Using AM05 calculations run in Quantum ESPRESSO 7.5, the minimum direct gap, density and mean nearest-neighbour distance were determined for 11 crystals of space group P-3m1. The results are shown below. The column for the mean atomic mass requires no calculation, as its values are determined by the chemical formula alone.

\begin{tabular}{lrrrr}
\hline
crystal & mean atomic mass (u) & minimum direct gap (eV) & density (g/cm³) & mean nearest-neighbour distance (Å) \\
\hline
Lu2SO2 & 82.80 & 3.097 & 9.35 & 2.2960 \\
BaAg2Se2 & 102.20 & 0.616 & 6.66 & 2.8110 \\
BaAg2S2 & 83.44 & 0.908 & 6.02 & 2.7171 \\
Sc2InN3 & 41.13 & 2.063 & 5.87 & 2.2478 \\
Sc2GaN3 & 33.61 & 1.948 & 5.28 & 2.1845 \\
Y2SO2 & 48.37 & 3.323 & 4.99 & 2.3712 \\
Rb2PtC2 & 78.01 & 1.084 & 4.91 & 2.1728 \\
BaMg2Sb2 & 85.89 & 1.529 & 4.47 & 3.0146 \\
BaCaLi2Sb2 & 72.47 & 0.671 & 4.41 & 2.9903 \\
Sc2AlN3 & 26.49 & 1.769 & 4.30 & 2.1555 \\
Si5Ge & 35.51 & 1.065 & 2.87 & 2.3660 \\
\hline
\end{tabular}

On the whole, the mean nearest-neighbour distance follows the mean atomic mass, with crystals of higher mean atomic mass mostly showing a larger mean nearest-neighbour distance. The trend does not hold for every pair. For Rb2PtC2 the mean atomic mass is 78.01 u, higher than the 35.51 u of Si5Ge, but the mean nearest-neighbour distance of Rb2PtC2 is 2.1728 Å, which is smaller than the 2.3660 Å found for Si5Ge.

The two ends of the range in mean nearest-neighbour distance are marked by BaMg2Sb2, with 3.0146 Å, and by Sc2AlN3, with 2.1555 Å. A steady rise of the mean nearest-neighbour distance is seen in Sc2AlN3 2.1555 Å, Sc2GaN3 2.1845 Å, Sc2InN3 2.2478 Å, a series whose members differ only in one element taken from successive rows of the same group.